The table lists the calculated gap between filled and empty levels, defect formation energy and outward shift of the neighbours of 7 point defects in crystals that contain oxygen, obtained at the PBEsol+D3(BJ) level with SIESTA.

| crystal | crystal structure | defect | gap between filled and empty levels (eV) | defect formation energy (eV) | mean outward shift of neighbours (Å) |
|---|---|---|---|---|---|
| Li2O | antifluorite | Li vacancy, cell of 47 atoms | 0.000 | 4.0 | 0.136 |
| La2Sn2O7 | Fd-3m | O vacancy (next to 4 La), cell of 43 atoms | 0.000 | 7.4 | 0.010 |
| LiO | P6_3/mmc | Li vacancy (site 2 of 2), cell of 31 atoms | 0.000 | 0.4 | 0.004 |
| MgZnO2 | R3m | Mg-on-Zn antisite, cell of 28 atoms | 1.976 | -2.3 | 0.001 |
| MgO | Pm-3n | O vacancy, cell of 23 atoms | 2.055 | 0.9 | -0.010 |
| Si3SnO8 | Cmmm | O vacancy (next to 3 Si), cell of 23 atoms | 2.170 | 6.7 | -0.021 |
| Zn5CdO6 | R3 | O vacancy (site 3 of 4), cell of 23 atoms | 1.297 | 4.3 | -0.212 |

Broadly, the crystals with the larger gaps between filled and empty levels were those with the smaller outward shifts of the neighbours. One exception was the O vacancy in MgO compared with the O vacancy in Zn5CdO6. Its gap between filled and empty levels was larger, at 2.055 eV versus 1.297 eV, but its outward shift of the neighbours, at -0.010 Å, was larger than the -0.212 Å of the O vacancy in Zn5CdO6.

Each defect carried no charge, and its energy was counted relative to the pure elements with which atoms were exchanged.